# Table of band gap and mean nearest-neighbour distance for films with (100) faces that contain oxygen

The table below gives band gap and mean nearest-neighbour distance for 14 films with (100) faces that contain oxygen, all calculated with PBEsol using VASP 6.6.1.

| crystal | crystal structure | film | band gap (eV) | mean nearest-neighbour distance (Å) |
|---|---|---|---|---|
| Ba2CaB2O6(100) | C2/m | 8.4 Å | 3.084 | 1.71 |
| LaNbSi2O8(100) | I-4m2 | 6.9 Å | 2.596 | 1.73 |
| K2HgO2(100) | I4/mmm | 3.9 Å | 1.911 | 2.18 |
| AlPO4(100) | I-4 | 5.1 Å | 5.703 | 1.58 |
| Ti2O3(100) | Pnma | 11.7 Å | 0.000 | 1.98 |
| ZrSeO(100) | P4/nmm | 7.3 Å | 1.112 | 2.33 |
| Ga2O3(100) | C2/m | 6.0 Å | 2.223 | 1.87 |
| Y2Si3N4O3(100) | P-42_1m | 3.8 Å | 2.590 | 1.78 |
| BSbO4(100) | I-4 | 4.8 Å | 3.355 | 1.50 |
| MgZnCdO3(100) | P2_1/m | 11.0 Å | 0.000 | 2.09 |
| Ti3SO5(100) | – | 14 Å, S at the surface | 0.000 | 1.96 |
| Sr4As2O(100) | I4/mmm | 9.6 Å | 0.523 | 2.72 |
| GaPO4(100) | I-4 | 9.9 Å | 3.249 | 1.59 |
| BAsO4(100) | I-4 | 4.5 Å | 2.743 | 1.49 |

Sorting by mean nearest-neighbour distance puts the crystals roughly, but not exactly, in order of falling band gap. One exception is K2HgO2(100): its mean nearest-neighbour distance is larger than that of Ti3SO5(100) (2.18 Å against 1.96 Å), yet its band gap is larger (1.911 eV against 0.000 eV). AlPO4(100) and GaPO4(100) are close in mean nearest-neighbour distance, at 1.58 Å and 1.59 Å, yet their band gaps are 5.703 eV and 3.249 eV. Mean nearest-neighbour distance ranges from 1.49 Å for BAsO4(100) up to 2.72 Å for Sr4As2O(100).